# Calculated maximum atomic spin moment and maximum gap near the Fermi level for point defects in crystals that contain magnesium

For 14 point defects in crystals that contain magnesium, the maximum atomic spin moment and maximum gap near the Fermi level were calculated at the LDA level using GPAW 26.7.0. The results are collected in the following table.

| crystal | crystal structure | defect | max. spin moment of an atom (μB) | max. gap near the Fermi level (eV) |
|---|---|---|---|---|
| Mg2SiGeO6 | R3 | Cu-doped, cell of 40 atoms | 0.6 | 3.25 |
| Mg2Zn3O5 | Cm | Cu-doped, cell of 30 atoms | 0.6 | 0.96 |
| Mg2TiO4 | spinel | 12.5% Cl | 0.4 | 3.11 |
| Mg4I3Br5 | – | 16.7% S, sheet | 0.3 | 3.53 |
| MgSiO3 | Pnma | Si vacancy, cell of 39 atoms | 0.3 | 6.01 |
| MgZn2O3 | Cm | Zn vacancy (site 2 of 4), cell of 23 atoms | 0.2 | 1.68 |
| MgZnSe2 | R3m | Bi-doped, cell of 28 atoms | 0.2 | 0.60 |
| Mg3Zn5O8 | Amm2 | Zn vacancy (site 3 of 3), cell of 31 atoms | 0.2 | 1.65 |
| Mg2NbAlO6 | R3 | Si-doped, cell of 40 atoms | 0.2 | 3.74 |
| MgZnO2 | P-4m2 | Zn vacancy, cell of 31 atoms | 0.2 | 2.23 |
| Mg2SiSnN4 | I-4 | Mg vacancy (site 1 of 2), cell of 31 atoms | 0.2 | 1.28 |
| MgZnSn2O6 | R3 | Zn-on-Sn antisite (site 2 of 2), cell of 40 atoms | 0.2 | 1.97 |
| Mg2SiGeN4 | P2_1 | Mg vacancy (site 1 of 2), cell of 31 atoms | 0.2 | 3.06 |
| MgZnSi2O6 | R3 | In-doped, cell of 40 atoms | 0.1 | 4.08 |

The maximum gap near the Fermi level is largest for the Si vacancy in MgSiO3 and smallest for Bi-doped MgZnSe2, at 6.01 eV and 0.60 eV respectively. Plotting the maximum gap near the Fermi level against the maximum atomic spin moment for these entries gives no recognizable trend. Averaged over the 7 crystals that contain zinc, the maximum gap near the Fermi level is 1.88 eV, compared with 3.43 eV for the remaining crystals.